# Volume per atom and formation energy in crystals that contain phosphorus

The volume per atom and formation energy shown here were calculated for 12 crystals that contain phosphorus with GPAW 26.7.0 at the PBE+D3(BJ) level. Unlike the other values, the mean atomic mass comes directly from the formula.

```
crystal      structure  mean atomic mass (u)  volume per atom (Å³)  formation energy (eV/atom)
Bi8PSe3           P3m1                161.64                 29.11                       -0.08
BPTe4             I222                 92.03                 27.74                        0.30
ZrHfP2Cl2           Pm                 67.09                 22.75                       -1.16
Ga2AsP             R3m                 61.34                 21.88                       -0.34
Cu2PBr           P-6m2                 59.49                 20.14                        0.18
AlGa2SbP2         P3m1                 58.36                 23.03                       -0.29
PSe              P-3m1                 54.97                 19.24                        0.04
NbPS4            P-6m2                 42.02                 18.03                       -0.48
ZnPS3             C2/m                 38.51                 19.31                       -0.52
Al3B3Sb2PN3      P-62m                 35.82                 15.22                        0.03
P2TeO8            Pnnm                 28.87                 12.31                       -1.50
InB7P8           P-6m2                 27.39                 16.65                        0.27
```

In general, the volume per atom increases with the mean atomic mass, though not in every case. Ga2AsP and AlGa2SbP2 go against this. Ga2AsP has the higher mean atomic mass (61.34 u against 58.36 u), yet its volume per atom, 21.88 Å³, is smaller than that of AlGa2SbP2, 23.03 Å³. The volume per atom ranges from 12.31 Å³ for P2TeO8 to 29.11 Å³ for Bi8PSe3.